**Calculated ionisation energy, minimum direct gap and electron affinity of films with (001) faces**

Calculated values of the ionisation energy, minimum direct gap and electron affinity are reported here for 7 films with (001) faces. All calculations used PBE as implemented in PySCF. The crystal structures had been relaxed beforehand with r2SCAN.

| crystal | crystal structure | film | ionisation energy (eV) | minimum direct gap (eV) | electron affinity (eV) |
|---|---|---|---|---|---|
| SnS2(001) | Fd-3m | 10.5 Å | 5.9 | 0.90 | 5.002 |
| InAs(001) | Pa-3 | 11.3 Å | 4.7 | 0.39 | 4.258 |
| CsI3(001) | Pnma | 15.1 Å | 6.0 | 1.88 | 4.099 |
| BaSe(001) | rock salt | 10.0 Å | 4.2 | 2.07 | 2.158 |
| BaO2(001) | I4/mmm | 10.3 Å | 4.4 | 2.31 | 2.113 |
| SrTe(001) | rock salt | 13.4 Å | 4.1 | 2.07 | 2.049 |
| LiBr(001) | rock salt | 16.5 Å | 6.9 | 5.04 | 1.855 |

A larger electron affinity is, for the most part, accompanied by a smaller minimum direct gap. The tendency does not hold for SnS2(001) and InAs(001). Although SnS2(001) has a larger electron affinity (5.002 eV, against 4.258 eV for InAs(001)), its minimum direct gap of 0.90 eV is larger than the 0.39 eV of InAs(001). Of all entries, the minimum direct gap is largest for LiBr(001), at 5.04 eV, and smallest for InAs(001), at 0.39 eV.